Maximum zone-centre phonon frequency without LO shift and mean nearest-neighbour distance across crystals of space group Imm2 that contain sulfur

Computed with PBEsol (VASP): maximum zone-centre phonon frequency without LO shift and mean nearest-neighbour distance for 20 crystals of space group Imm2 that contain sulfur.

```
crystal     max. phonon at Γ, no LO shift (cm⁻¹)  mean nearest-neighbour distance (Å)
Cd2HgS3                                      291                                2.530
BaSrSn2S6                                    337                                2.640
MgCd2S3                                      340                                2.470
Mg4CdSe4S                                    342                                2.543
Zn2BeSeS2                                    544                                2.193
Zn3Hg2SeS4                                   305                                2.388
Be4PbSe4S                                    583                                2.269
In2Se2S                                      331                                2.491
CaZn2SeS2                                    320                                2.399
In2SeS2                                      293                                2.512
CdHg2Te2S                                    236                                2.693
Mg3TeSeS                                     328                                2.559
Hg3SeS2                                      273                                2.566
Zn2BeSe2S                                    525                                2.293
Zn5TeSe3S                                    291                                2.435
Al2Se2S                                      477                                2.287
CdHg4S5                                      280                                2.541
Hg5Te4S                                      239                                2.707
Ga2Se2S                                      374                                2.303
MgZn2S3                                      361                                2.340
```

Where the mean nearest-neighbour distance is larger, the maximum zone-centre phonon frequency without LO shift is mostly lower. Compare BaSrSn2S6 and Zn5TeSe3S: the mean nearest-neighbour distance of BaSrSn2S6 is larger (2.640 Å against 2.435 Å), while its maximum zone-centre phonon frequency without LO shift is higher (337 cm⁻¹ against 291 cm⁻¹). Similar mean nearest-neighbour distance does not mean similar maximum zone-centre phonon frequency without LO shift: Zn2BeSe2S and Ga2Se2S have 2.293 Å and 2.303 Å, but 525 cm⁻¹ and 374 cm⁻¹. The 3 crystals that contain beryllium have a mean maximum zone-centre phonon frequency without LO shift of 551 cm⁻¹, the others 319 cm⁻¹. At 583 cm⁻¹, the maximum zone-centre phonon frequency without LO shift of Be4PbSe4S is the highest here. The maximum zone-centre phonon frequency without LO shift of CdHg2Te2S, 236 cm⁻¹, is the lowest.